Using the unnamed code at the HSEsol level, we obtain the density and mean nearest-neighbour distance of 18 crystals of three elements, listed in the table. The formula fixes the mean atomic mass, so this column is not a calculated result.

```
crystal    structure  density (g/cm³)  mean nearest-neighbour distance (Å)  mean atomic mass (u)
VMoN            Imma              8.3                                 2.00                 53.63
In5Au6Bi         R32             12.3                                 2.78                163.74
TiSnO4    P2_12_12_1              5.6                                 1.93                 38.43
CuGe2As3          Cc              5.6                                 2.36                 72.26
Cu2AgSn3        R-3c              8.3                                 2.61                 98.52
ZnGeO3           R-3              6.4                                 1.88                 37.20
CdSnS2        P4/mmm              5.7                                 2.78                 73.81
Cu2GeTe3        Imm2              6.2                                 2.54                 97.09
Ti3Cu2Mo      P4/mmm              7.0                                 2.63                 61.11
Ca2Ni2O5      P4/mmm              4.8                                 1.98                 30.84
VMoC            P2/m              7.8                                 2.03                 52.97
GaAu5P        P4/mmm             14.9                                 2.65                155.08
MnFe2Pt5      I4/mmm             16.4                                 2.73                142.75
Hf2GaC      P6_3/mmc             11.4                                 2.42                109.68
HfTiO4    P2_12_12_1              6.9                                 1.94                 48.39
Ti3SiC2     P6_3/mmc              4.7                                 2.18                 32.62
Ta6AlNi         Pm-3             14.8                                 2.60                146.42
InAu2Bi        P-6m2             12.8                                 2.80                179.44
```

The mean nearest-neighbour distance spans from 1.88 Å for ZnGeO3 to 2.80 Å for InAu2Bi. In most cases a higher mean atomic mass comes with a larger mean nearest-neighbour distance. A comparison of Ta6AlNi and CdSnS2 runs against this tendency. Ta6AlNi has the higher mean atomic mass of the two (146.42 u against 73.81 u), while its mean nearest-neighbour distance (2.60 Å) is smaller than that of CdSnS2 (2.78 Å).